## Densities of states near the Fermi level of crystals that contain arsenic

For 14 crystals that contain arsenic, the densities of states near the Fermi level given here were calculated with PBEsol, using FLEUR MaX-R8.1. Relaxation of the crystal structures had been carried out beforehand with r2SCAN. The mean atomic mass is included for reference. It is derived from the composition, not calculated.

| crystal | DOS within 0.2 eV of the Fermi level (states/eV per atom) | mean atomic mass (u) |
|---|---|---|
| TiAlAs (Fdd2) | 0.354 | 49.92 |
| GaBSbAs (Pmm2) | 0.050 | 69.30 |
| AlAs (NiAs type) | 0.191 | 50.95 |
| SnAs (rock salt) | 0.328 | 96.82 |
| YAs (rock salt) | 0.115 | 81.91 |
| MgSiAs2 (P3m1) | 0.207 | 50.56 |
| InB2As3 (P3m1) | 0.306 | 60.20 |
| LaPd2As2 (I4/mmm) | 0.332 | 100.32 |
| ScAs (rock salt) | 0.139 | 59.94 |
| Mg4PbAs2P2 (P4/mmm) | 0.632 | 57.36 |
| W4MoAs4C (P3m1) | 0.452 | 114.30 |
| Nb2AsC (P6_3/mmc) | 0.353 | 68.19 |
| AgSn2As2 (R-3m) | 0.355 | 99.03 |
| GaInSbAs (P3m1) | 0.110 | 95.31 |

Of all entries, the density of states near the Fermi level is highest for Mg4PbAs2P2 and lowest for GaBSbAs, the values being 0.632 states/eV per atom and 0.050 states/eV per atom respectively. Comparing the density of states near the Fermi level with the mean atomic mass across the table reveals no evident trend.